## Results for crystals that contain iron: mean nearest-neighbour distance and density

The mean nearest-neighbour distance and density given here for 14 crystals that contain iron were obtained by calculation, with SevenNet-0 as the method and SevenNet as the code. No calculation is needed for the mean atomic mass, since it follows from the formula alone.

\begin{tabular}{lrrrr}
\hline
crystal & structure & mean nearest-neighbour distance (Å) & mean atomic mass (u) & density (g/cm³) \\
\hline
FePd3 & Cu3Au type & 2.7570 & 93.8 & 10.51 \\
FeNiTe2 & P-3m1 & 2.6216 & 92.4 & 8.44 \\
ScFeGe & P-62m & 2.5886 & 57.8 & 6.00 \\
YFe3 & R-3m & 2.5858 & 64.1 & 6.95 \\
Mn2FePt & P4/mmm & 2.5396 & 90.2 & 11.48 \\
TaFe2 & cubic Laves & 2.5374 & 97.5 & 12.44 \\
GaFe3 & Fm-3m & 2.4976 & 59.3 & 8.21 \\
FeNi6Pt & P4/mmm & 2.4924 & 75.4 & 10.84 \\
FeNi2Ir & Heusler & 2.4846 & 91.4 & 12.85 \\
Fe2Mo & P6\_3/mmc & 2.4415 & 69.2 & 9.47 \\
FeP2 & Pnnm & 2.2441 & 39.3 & 5.13 \\
InFeO3 & cubic perovskite & 2.0830 & 43.7 & 6.38 \\
LiHfFeO4 & I-4m2 & 2.0604 & 43.6 & 6.19 \\
VFeC & P3m1 & 1.9534 & 39.6 & 6.36 \\
\hline
\end{tabular}

Among all entries, FePd3 shows the largest mean nearest-neighbour distance and VFeC the smallest mean nearest-neighbour distance, with values of 2.7570 Å and 1.9534 Å respectively. As a broad tendency, the crystals with a larger mean nearest-neighbour distance are also the ones with a higher mean atomic mass, though not in every case. A counterexample appears with ScFeGe and FeNi2Ir: with 2.5886 Å against 2.4846 Å, ScFeGe has the larger mean nearest-neighbour distance, and still its mean atomic mass is lower, at 57.8 u compared with 91.4 u. For GaFe3 and FeNi2Ir, the mean nearest-neighbour distance is almost equal, at 2.4976 Å and 2.4846 Å, whereas the mean atomic mass is clearly different, at 59.3 u and 91.4 u.